The numbers below are calculated, not measured. They give maximum zone-centre phonon frequency without LO shift, mean nearest-neighbour distance and density for 18 crystals that contain hafnium, from PET-OMat-S+D3(BJ) runs in UPET.

| crystal | structure | max. phonon at Γ, no LO shift (cm⁻¹) | mean nearest-neighbour distance (Å) | density (g/cm³) |
|---|---|---|---|---|
| HfNiSn | half-Heusler | 230.8 | 2.6170 | 10.708 |
| HfO2 | P4_2/nmc | 669.9 | 2.0589 | 10.566 |
| HfPt2Se5S | Cm | 313.9 | 2.5092 | 8.595 |
| Hf2As2S | P-3m1 | 284.8 | 2.6193 | 8.588 |
| Hf2GeN4 | Pm | 871.0 | 1.9495 | 7.772 |
| Hf3Se5S | Cm | 290.9 | 2.6191 | 7.437 |
| HfSiC2 | P-4m2 | 749.8 | 1.9882 | 7.388 |
| HfSiC2 | P3m1 | 878.0 | 1.9802 | 7.378 |
| Hf2Se3S | P3m1 | 303.2 | 2.6250 | 7.341 |
| Hf2TeSeS2 | Pm | 309.4 | 2.6107 | 7.150 |
| Hf2BrN2Cl | Pmm2 | 681.4 | 2.3018 | 6.919 |
| ZrHf2Se5S | P3m1 | 319.8 | 2.6455 | 6.765 |
| ZrHfSe4 | P-3m1 | 266.0 | 2.6777 | 6.665 |
| HfMoO5 | Pm | 820.2 | 1.8897 | 6.188 |
| HfSn3Se5S3 | Pm | 310.4 | 2.6263 | 5.828 |
| Zr2Hf3SeS9 | Cm | 337.8 | 2.5478 | 5.474 |
| ZrHfCl8 | P2 | 392.4 | 2.3851 | 3.336 |
| HfVCl8 | P2 | 420.9 | 2.3058 | 3.307 |

If you sort by mean nearest-neighbour distance, the maximum zone-centre phonon frequency without LO shift mostly drops as you go. A larger mean nearest-neighbour distance tends to mean a lower maximum zone-centre phonon frequency without LO shift. ZrHf2Se5S and HfNiSn go against this. ZrHf2Se5S has the larger mean nearest-neighbour distance of the two (2.6455 Å against 2.6170 Å), but its maximum zone-centre phonon frequency without LO shift is higher: 319.8 cm⁻¹ against 230.8 cm⁻¹. Of all these crystals, HfSiC2 (P3m1) has the highest maximum zone-centre phonon frequency without LO shift and HfNiSn the lowest. The values are 878.0 cm⁻¹ and 230.8 cm⁻¹. I split the table. The 8 crystals that contain selenium average 306.4 cm⁻¹ in maximum zone-centre phonon frequency without LO shift. The remaining ones average 599.9 cm⁻¹.